For 16 crystals of two elements, the minimum direct gaps were calculated with mBJ using VASP. The results are tabulated below. The crystal structures had been relaxed with PBE before these calculations. The mean atomic mass column followed directly from each formula and was not calculated.

```
crystal	structure	mean atomic mass (u)	minimum direct gap (eV)
Si3N4	I-43d	20.0	5.523
NaO	P-62m	19.5	5.458
MgO	Pm-3n	20.2	5.397
Ga2O3	Ia-3	37.5	4.368
TiO2	P3_121	26.6	4.239
SrC2	I4/mmm	37.2	3.485
FeF2	rutile	31.3	3.256
GeO2	rutile	34.9	3.060
In2O3	C2/m	55.5	2.709
SnO2	C2/c	50.2	2.666
PbTe	zinc blende	167.4	1.691
ZrS2	P4_2/nmc	51.8	1.458
Si7Ge	I-42m	33.7	1.411
PbS	rock salt	119.6	1.210
NbN	I4_1md	53.5	0.854
GeTe	rock salt	100.1	0.367
```

The mean atomic mass mostly fell as the minimum direct gap rose across the table. In2O3 (minimum direct gap 2.709 eV, mean atomic mass 55.5 u) and Si7Ge (minimum direct gap 1.411 eV, mean atomic mass 33.7 u) did not fit: the crystal with the larger minimum direct gap had the higher mean atomic mass.

PbTe and NbN formed a further exception. PbTe had the larger minimum direct gap (1.691 eV against 0.854 eV), yet its mean atomic mass was higher (167.4 u against 53.5 u). The 7 crystals that contain oxygen had a mean minimum direct gap of 3.985 eV. The others had a mean of 2.139 eV.